The following table holds results for 10 crystals that contain copper, namely their density and mean nearest-neighbour distance. These were computed with r2SCAN in VASP. The mean atomic mass is taken from the formula of each crystal and does not come from the calculations.

| crystal | structure | density (g/cm³) | mean atomic mass (u) | mean nearest-neighbour distance (Å) |
|---|---|---|---|---|
| Al2Cu3S6 | R3 | 3.43 | 39.7 | 2.23 |
| CuAsF4 | R-3m | 4.96 | 35.7 | 2.09 |
| Cs2CuPbBr6 | Fm-3m | 5.02 | 101.6 | 2.89 |
| Al8Cu3Ir | C222 | 5.62 | 49.9 | 2.52 |
| CdCu7O8 | P3m1 | 6.06 | 42.8 | 1.94 |
| CoCu2PbSe4 | I-42m | 6.31 | 88.6 | 2.43 |
| ZnCu2PbTe4 | Aem2 | 6.38 | 113.8 | 2.62 |
| Ba2CuHgO4 | P4/mmm | 6.86 | 75.3 | 2.16 |
| La2Cu2Ag | P4/mbm | 7.30 | 102.6 | 2.81 |
| CuAgAuSn | F-43m | 11.50 | 121.8 | 2.84 |

In this table, a higher mean atomic mass mostly goes along with a larger mean nearest-neighbour distance. Cs2CuPbBr6 and ZnCu2PbTe4 are one counterexample. The mean atomic mass of ZnCu2PbTe4 (113.8 u) is higher than that of Cs2CuPbBr6 (101.6 u), but the mean nearest-neighbour distance of ZnCu2PbTe4 (2.62 Å) is smaller than that of Cs2CuPbBr6 (2.89 Å). At 2.89 Å, the mean nearest-neighbour distance of Cs2CuPbBr6 is the largest in this set, while CdCu7O8 has the smallest mean nearest-neighbour distance, 1.94 Å.